The elastic constant C12, shear modulus and volume per atom shown for the following 13 crystals that contain oxygen were obtained by calculation, with PET-OMat-S as the method and UPET as the code.

```
crystal             C12 (GPa)  shear modulus (GPa)  volume per atom (Å³)
Ba2MnHgO4 (P4/mmm)       19.9                 20.7                  19.6
Ca4P2O (I4/mmm)          24.9                 44.3                  22.0
TiNbO4 (I4_1md)          32.6                 80.4                  11.6
Zr4In2BO (P-3m1)         56.3                 41.3                  18.9
AlFeAu2O4 (R-3m)         66.0                 76.5                  11.7
K2TiMoO6 (P4/mmm)        77.0                104.8                  12.4
Ba2VNiO6 (P4/mmm)        82.3                 71.3                  13.1
TiGeO4 (F-43m)           88.5                 21.6                  23.1
MnCd3O4 (Pm-3m)          99.8                 45.9                  13.2
LaFe2BiO6 (R-3)         101.3                 46.3                  15.4
LuCoNiO4 (R3m)          116.0                 49.6                  12.0
YScMn2O6 (P-3m1)        125.4                 68.0                  12.2
TcWO6 (P4/mmm)          229.1                121.0                  13.8
```

On the whole, the volume per atom and the shear modulus move in opposite directions: a larger volume per atom mostly goes with a lower shear modulus. Compare TcWO6 with LuCoNiO4: the volume per atom is 13.8 Å³ for TcWO6 and 12.0 Å³ for LuCoNiO4, so TcWO6 has the larger volume per atom. Its shear modulus, however, is higher, 121.0 GPa against 49.6 GPa. At 23.1 Å³, the volume per atom of TiGeO4 is the largest in the set. At the other end is TiNbO4, with 11.6 Å³.